**The Young's modulus, lattice thermal conductivity at 300 K and elastic constant C12 of crystals that contain gallium**

For 10 crystals that contain gallium, the following table gives the Young's modulus, lattice thermal conductivity at 300 K and elastic constant C12 as calculated with PBEsol in VASP 6.6.1.

| crystal | Young's modulus (GPa) | lattice thermal conductivity at 300 K (W/(m K)) | C12 (GPa) |
|---|---|---|---|
| AlGa2InAs4 (I-42m) | 94 | 18.07 | 48.8 |
| AlGa4Sb5 (R3m) | 77 | 25.27 | 32.0 |
| Mg2GaIn3O8 (R-3m) | 165 | 16.33 | 107.9 |
| Ga3AsP2 (I-4m2) | 123 | 37.05 | 27.7 |
| Al2GaInN4 (P-42m) | 237 | 83.86 | 143.1 |
| GaIn2AsP2 (I-4m2) | 88 | 18.50 | 28.9 |
| AlGa4P5 (R3m) | 129 | 52.87 | 51.3 |
| ScAl2GaN4 (P-42m) | 202 | 63.40 | 148.2 |
| Al2GaIn2Sb5 (R3m) | 63 | 10.65 | 32.7 |
| Ga2InBi2As (I-4m2) | 50 | 2.48 | 28.3 |

Of all the crystals in the table, Al2GaInN4 has the highest lattice thermal conductivity at 300 K at 83.86 W/(m K), while Ga2InBi2As has the lowest lattice thermal conductivity at 300 K at 2.48 W/(m K). As a rule of thumb, the lattice thermal conductivity at 300 K tends to be higher where the Young's modulus is higher. There are exceptions. Not every crystal fits, though. Mg2GaIn3O8 has a higher Young's modulus than AlGa4Sb5 (165 GPa against 77 GPa), yet a lower lattice thermal conductivity at 300 K (16.33 W/(m K) against 25.27 W/(m K)). Taking the 6 crystals that contain aluminium on their own, their lattice thermal conductivity at 300 K averages 42.35 W/(m K). For the remaining crystals the mean is 18.59 W/(m K).

Not all of these crystals are known to be makeable. Calculations like these cannot show that, and some of the crystals exist only on paper.